Below are density and mean nearest-neighbour distance of 18 crystals of space group Pm. All values were calculated in GPAW with PBEsol.

\begin{tabular}{lrr}
\hline
crystal & density (g/cm³) & mean nearest-neighbour distance (Å) \\
\hline
Ni2Pt2Si3Ge & 9.983 & 2.373 \\
Ni4Hg3Si3 & 10.314 & 2.406 \\
GePb2C & 9.584 & 2.271 \\
Ti3WSi4 & 6.380 & 2.459 \\
Ni3PtSi2Ge2 & 8.930 & 2.324 \\
Ta2NbSbO10 & 5.309 & 1.869 \\
PdPt3Si2Ge2 & 11.967 & 2.456 \\
CaHfTiPbO6 & 7.200 & 2.018 \\
AlGaSbAs & 4.706 & 2.514 \\
Mg5Zn5AgAu & 5.908 & 2.764 \\
Ta2NiPtSi4 & 10.403 & 2.378 \\
Ag2H2SO & 5.289 & 1.545 \\
Ge5Sn3 & 5.511 & 2.565 \\
Si5Ge4Pb3C4 & 6.553 & 2.136 \\
ZnHg3TeSe2S & 7.386 & 2.546 \\
Hf2VNiSi4 & 7.966 & 2.440 \\
Si3Ge3SnC & 4.550 & 2.204 \\
TiPtIr2Si4 & 10.373 & 2.426 \\
\hline
\end{tabular}

The density does not follow the mean nearest-neighbour distance in any clear way here. Of all entries, Mg5Zn5AgAu has the largest mean nearest-neighbour distance and Ag2H2SO the smallest mean nearest-neighbour distance, at 2.764 Å and 1.545 Å. PdPt3Si2Ge2 and Hf2VNiSi4 have nearly the same mean nearest-neighbour distance (2.456 Å and 2.440 Å) but a clearly different density (11.967 g/cm³ and 7.966 g/cm³).